This table collects calculated mean nearest-neighbour distance and density for 11 crystals of three elements, obtained with rVV10 as implemented in the unnamed code. Unlike the other columns, the mean atomic mass follows from the formula alone and was not calculated.

```
crystal	structure	mean nearest-neighbour distance (Å)	density (g/cm³)	mean atomic mass (u)
Re3WO12	Pmm2	1.8213	7.70	58.4
GePbSe2	P4mm	2.8311	6.59	109.4
Ba2Bi2Te5	P-3m1	3.2950	6.11	147.8
In2TeSe	P1	2.8056	5.85	109.1
Sn2TeSe	Pmc2_1	2.8688	5.82	111.0
FeH2O2	P-3m1	1.2114	3.55	18.0
AlB2As3	Amm2	2.0290	3.52	45.6
SiTeS	Ima2	2.2982	3.43	62.6
Si2GeC	P-6m2	2.1057	2.63	35.2
ScSiS3	P-31m	2.2608	2.59	33.8
H8C13S	P2/c	1.1916	1.45	8.9
```

- Among these crystals, the largest mean nearest-neighbour distance belongs to Ba2Bi2Te5, at 3.2950 Å, and the smallest to H8C13S, at 1.1916 Å.
- There is a tendency for the mean nearest-neighbour distance to be larger where the mean atomic mass is higher.
- This does not hold for Re3WO12 and ScSiS3. The mean atomic mass of Re3WO12 is higher (58.4 u against 33.8 u), while its mean nearest-neighbour distance is smaller (1.8213 Å against 2.2608 Å).